The table lists the mean nearest-neighbour distance and minimum direct gap of 14 crystals of four elements, calculated with LDA in SIESTA 5.4.2. The mean atomic mass column is taken from the formulas rather than computed. Some of these crystals exist only on paper, and calculations like these cannot tell which ones can be made.

| crystal | mean nearest-neighbour distance (Å) | minimum direct gap (eV) | mean atomic mass (u) |
|---|---|---|---|
| ZrHfTi2O8 (I-4) | 1.886 | 3.3 | 41 |
| Sc2AlInN4 (P-4m2) | 2.023 | 2.0 | 36 |
| MgZn3Se2S2 (Amm2) | 2.353 | 1.9 | 55 |
| Mg7ZnTe2Se6 (Amm2) | 2.555 | 1.8 | 60 |
| MgZnTeSe (Pmm2) | 2.549 | 1.3 | 74 |
| HfSnSe2S2 (P3m1) | 2.594 | 1.2 | 87 |
| TiAg4Se2S2 (P-42_1m) | 2.419 | 1.2 | 78 |
| ScInCu2O4 (P-3m1) | 1.883 | 1.2 | 44 |
| ZnAl2SnN4 (Pm) | 1.911 | 1.0 | 37 |
| Al3SbAsP (P3m1) | 2.440 | 0.7 | 51 |
| Y2Pd2SiTe (R3m) | 2.677 | 0.7 | 91 |
| Mg2Cd4Te3Se3 (P3m1) | 2.639 | 0.6 | 93 |
| B3AsPN (P3m1) | 1.795 | 0.4 | 25 |
| Ge4SnTe4Se (Cm) | 2.802 | 0.3 | 100 |

In this set, the mean nearest-neighbour distance is largest for Ge4SnTe4Se (2.802 Å) and smallest for B3AsPN (1.795 Å). As the mean atomic mass rises, the mean nearest-neighbour distance mostly rises too, though not in every case. ScInCu2O4 runs against this trend: its mean atomic mass is higher than that of Sc2AlInN4 (44 u against 36 u), yet its mean nearest-neighbour distance, at 1.883 Å, is smaller than the 2.023 Å of Sc2AlInN4.